## Computed band gaps for crystals that contain aluminium

Using PBE in Quantum ESPRESSO, we computed the band gaps of 7 crystals that contain aluminium. The table summarizes what came out. Before these calculations, all structures had been relaxed with PBEsol. The mean atomic mass follows from the formula, so it does not depend on the method used.

```
crystal	structure	band gap (eV)	mean atomic mass (u)
AlFeCo2	Heusler	0.0	50.17
Nb2AlC	P6_3/mmc	0.0	56.20
Ga3AlN4	P3m1	2.4	36.52
ScAl2InN4	R-3m	1.5	33.72
Al5GaP6	Pmm2	1.6	32.54
TaAlCoNi	P4mm	0.0	81.39
Al2GaN3	P3m1	3.0	27.62
```

- Sorting by mean atomic mass and by band gap gives broadly opposite orders, since crystals with a higher mean atomic mass tend to have a smaller band gap.
- A counterexample: Ga3AlN4 (mean atomic mass 36.52 u, band gap 2.4 eV) and ScAl2InN4 (mean atomic mass 33.72 u, band gap 1.5 eV). The mean atomic mass of Ga3AlN4 is higher, yet its band gap is larger.
- Splitting the table by whether the crystals contain gallium gives a mean band gap of 2.3 eV for those 3 crystals and 0.4 eV for the rest.

Band gaps from PBE usually come out below the measured ones.